Calculated effective electron mass, effective hole mass and minimum direct gap of crystals of four elements

Calculated values of the effective electron mass, effective hole mass and minimum direct gap are reported here for 12 crystals of four elements. All calculations used PBE+D3(BJ) as implemented in Quantum ESPRESSO. The geometries were not optimised in these runs but taken from relaxations performed with PBEsol.

| crystal | structure | electron mass (mₑ) | hole mass (mₑ) | minimum direct gap (eV) |
|---|---|---|---|---|
| Al2GaSbP2 | Imm2 | 0.17 | 0.2 | 0.763 |
| AlGaIn2O6 | R3 | 0.24 | 1.7 | 2.245 |
| Sr6SbPN2 | P4/mmm | 0.23 | 0.2 | 0.338 |
| Al2CuAgSe4 | I-4 | 0.12 | 0.4 | 0.977 |
| AlGaSbAs | R3m | 0.08 | 0.1 | 0.414 |
| Zn3CdSeS3 | P3m1 | 0.15 | 0.3 | 1.401 |
| SiGe2SnO8 | C2 | 0.54 | 3.3 | 3.007 |
| Al2GaP2N | Imm2 | 0.22 | 0.3 | 0.829 |
| AlInCdO4 | R3m | 0.23 | 2.6 | 1.174 |
| MgCd3Se2S2 | P3m1 | 0.12 | 0.3 | 0.947 |
| AlGa4In2P7 | Imm2 | 0.24 | 0.3 | 1.368 |
| Al2GaInO6 | R3 | 0.30 | 1.9 | 3.419 |

Minimum direct gap and effective electron mass broadly go together in this set, with a larger minimum direct gap usually matched by a larger effective electron mass. The tendency does not hold for Al2CuAgSe4 and Sr6SbPN2. Although Al2CuAgSe4 has a larger minimum direct gap (0.977 eV, against 0.338 eV for Sr6SbPN2), its effective electron mass of 0.12 mₑ is smaller than the 0.23 mₑ of Sr6SbPN2. The 4 crystals that contain oxygen have a mean effective electron mass of 0.33 mₑ, compared with 0.17 mₑ for the rest. It should be borne in mind that such calculations do not show whether every crystal listed can be synthesised. Some are known only as computed structures.